### Computed mean nearest-neighbour distance and density, crystals of space group P-6m2 that contain arsenic

Calculated mean nearest-neighbour distance and density for 8 crystals of space group P-6m2 that contain arsenic are tabulated here. Method: r2SCAN+D3(BJ), program: VASP. Whether every crystal here can actually be made is not settled by calculations of this kind. Some are known only on paper.

| crystal | mean nearest-neighbour distance (Å) | density (g/cm³) |
|---|---|---|
| TaAsI | 2.686 | 8.9 |
| B6AsN5 | 1.562 | 2.7 |
| AlBAsN | 1.870 | 3.1 |
| ScIn2Sb2As | 2.712 | 4.9 |
| ScIn2Bi2As | 2.737 | 6.1 |
| InBAsN | 2.005 | 4.8 |
| B4AsN3 | 1.615 | 2.9 |
| ScIn2AsP2 | 2.551 | 4.1 |

The mean nearest-neighbour distance spans 1.562 Å (B6AsN5) to 2.737 Å (ScIn2Bi2As). In most cases a larger mean nearest-neighbour distance comes with a higher density. Not every pair follows this. For ScIn2Sb2As the mean nearest-neighbour distance is 2.712 Å, for TaAsI it is 2.686 Å, yet the density of ScIn2Sb2As, at 4.9 g/cm³, is lower than the 8.9 g/cm³ of TaAsI.